## Calculated mean nearest-neighbour distance, band gap and maximum zone-centre phonon frequency without LO shift of crystals that contain beryllium

For 8 crystals that contain beryllium, the table lists mean nearest-neighbour distance, band gap and maximum zone-centre phonon frequency without LO shift. These are calculated values, obtained with PBE+D3(BJ) in GPAW.

| crystal | mean nearest-neighbour distance (Å) | band gap (eV) | max. phonon at Γ, no LO shift (cm⁻¹) |
|---|---|---|---|
| BeF2 (Ibam) | 1.5904 | 8.3 | 1059.4 |
| BeCl2 (Ibam) | 2.0322 | 6.5 | 691.5 |
| Li2Be2CS (P4mm) | 2.0482 | 1.5 | 733.9 |
| Li2Be2SeC (P4mm) | 2.0852 | 1.2 | 688.8 |
| ZnBeS2 (P3m1) | 2.1545 | 3.1 | 575.9 |
| BeBr2 (Ibam) | 2.1940 | 5.3 | 593.5 |
| ZnBeTeSe (P3m1) | 2.3281 | 1.4 | 519.1 |
| Be2BiBr (P3m1) | 2.4280 | 0.0 | 486.8 |

The table suggests that the mean nearest-neighbour distance tends to be smaller in crystals whose maximum zone-centre phonon frequency without LO shift is higher, at least as a rule. There are exceptions, such as Li2Be2CS compared with BeCl2. The maximum zone-centre phonon frequency without LO shift is higher for Li2Be2CS, at 733.9 cm⁻¹ rather than 691.5 cm⁻¹, and yet the mean nearest-neighbour distance is larger, at 2.0482 Å rather than 2.0322 Å. Of all the crystals here, BeF2 has the highest maximum zone-centre phonon frequency without LO shift (1059.4 cm⁻¹) and Be2BiBr the lowest (486.8 cm⁻¹). Replacing one element by the next one down its group lowers the maximum zone-centre phonon frequency without LO shift at each step: BeF2 1059.4 cm⁻¹, BeCl2 691.5 cm⁻¹, BeBr2 593.5 cm⁻¹. These results don't show whether each crystal can be made, and a few of them have only ever existed on paper.